## The density of states near the Fermi level, Fermi velocity and formation energy of crystals that contain tantalum

This step of the workflow collects the density of states near the Fermi level, Fermi velocity and formation energy of 10 crystals that contain tantalum, each calculated with LDA using GPAW.

| crystal | structure | DOS within 0.2 eV of the Fermi level (states/eV per atom) | mean Fermi velocity (×10⁵ m/s) | formation energy (eV/atom) |
|---|---|---|---|---|
| TaAg3 | Cu3Au type | 1.79 | 2.08 | 0.6181 |
| TiTaNb2 | Pmmm | 1.58 | 4.21 | 0.0268 |
| TaAl | CsCl type | 0.95 | 4.42 | 0.0926 |
| TaMnAlRu | F-43m | 0.88 | 2.42 | -0.4403 |
| ZrTaC2 | P-6m2 | 0.69 | 3.22 | -0.2189 |
| TaRe2 | I4/mmm | 0.67 | 6.56 | -0.0644 |
| TaTe2 | R-3m | 0.63 | 5.01 | -0.3401 |
| TaNbC2 | P-3m1 | 0.44 | 4.38 | -0.2791 |
| HfTaCN | P4/mmm | 0.31 | 9.20 | -1.3716 |
| TaNbN2 | P3m1 | 0.25 | 3.40 | -1.1170 |

Across most of the table, the crystals with a higher formation energy are also the ones with a higher density of states near the Fermi level. TaMnAlRu and TaRe2 are one counterexample. The formation energy of TaRe2 (-0.0644 eV/atom) is higher than that of TaMnAlRu (-0.4403 eV/atom), but the density of states near the Fermi level of TaRe2 (0.67 states/eV per atom) is lower than that of TaMnAlRu (0.88 states/eV per atom). At 0.6181 eV/atom, the formation energy of TaAg3 is the highest in this set, while HfTaCN has the lowest formation energy, -1.3716 eV/atom.